I ran PET-OMat-S calculations in UPET for 11 crystals of four elements and collected their volume per atom, minimum optical phonon frequency and maximum zone-centre phonon frequency without LO shift in the table below.

| crystal | structure | volume per atom (Å³) | min. optical phonon at Γ (cm⁻¹) | max. phonon at Γ, no LO shift (cm⁻¹) |
|---|---|---|---|---|
| Li2NbSbO6 | R-3 | 10.9 | 119 | 806.36 |
| Ti2NiPtSi2 | Pmn2_1 | 14.1 | 92 | 423.01 |
| Ti3Ta3C4N2 | P4mm | 10.6 | 81 | 677.14 |
| Al4Ni2Ru2Mo | P3m1 | 15.8 | 76 | 357.73 |
| Nb4Bi2SbAs | Pc | 21.6 | 46 | 246.69 |
| HgPbTeSe | Pmm2 | 38.9 | 21 | 124.18 |
| AlIn3Bi2Sb2 | Cm | 36.6 | 19 | 280.21 |
| TaFePb2O6 | Fm-3m | 12.7 | −49 | 809.61 |
| YSc4GaN6 | Cm | 11.9 | −104 | 602.59 |
| ZrCo6Ge5Sn | P-6m2 | 13.8 | −107 | 352.00 |
| LaYV2O6 | P4/mmm | 12.1 | −254 | 735.92 |

I see a tendency for the volume per atom to run against the maximum zone-centre phonon frequency without LO shift: where the maximum zone-centre phonon frequency without LO shift is higher, the volume per atom is mostly smaller. Not every crystal fits. Compared with Ti3Ta3C4N2, TaFePb2O6 has a higher maximum zone-centre phonon frequency without LO shift (809.61 cm⁻¹ versus 677.14 cm⁻¹) but a larger volume per atom (12.7 Å³ versus 10.6 Å³). I find the highest maximum zone-centre phonon frequency without LO shift for TaFePb2O6, 809.61 cm⁻¹, and the lowest maximum zone-centre phonon frequency without LO shift for HgPbTeSe, 124.18 cm⁻¹. A negative value in this phonon table stands for an imaginary frequency. Where one appears, I take it to mean that the structure is not stable as given.